**Exercise: density and mean nearest-neighbour distance for crystals that contain selenium**

The density and mean nearest-neighbour distance of 10 crystals that contain selenium were calculated with r2SCAN+D4. The program was VASP. The results are in the table.

| crystal | density (g/cm³) | mean nearest-neighbour distance (Å) |
|---|---|---|
| TlAuSe2 (I-4m2) | 9.154 | 2.71 |
| SiSeS (P2/m) | 3.838 | 2.36 |
| Cd4Se3S (P-43m) | 5.374 | 2.59 |
| Cd3TeSeS (Imm2) | 5.437 | 2.64 |
| ZnCdSe2 (P3m1) | 5.469 | 2.50 |
| AlSe (C2/m) | 3.310 | 2.45 |
| Hg2SeS (P3m1) | 7.709 | 2.60 |
| Si2SeS3 (P-3m1) | 3.336 | 2.33 |
| Al4Se3S (P3m1) | 3.222 | 2.41 |
| Sb2TeSe2 (R-3m) | 6.056 | 2.88 |

TlAuSe2 has the highest density in the table, 9.154 g/cm³. The lowest density belongs to Al4Se3S, with 3.222 g/cm³. Sort the crystals by density. The mean nearest-neighbour distance then mostly grows as well. So a higher density tends to mean a larger mean nearest-neighbour distance. The trend has exceptions. One is SiSeS. Its density is 3.838 g/cm³, above the 3.310 g/cm³ of AlSe. But its mean nearest-neighbour distance, 2.36 Å, is smaller than the 2.45 Å of AlSe.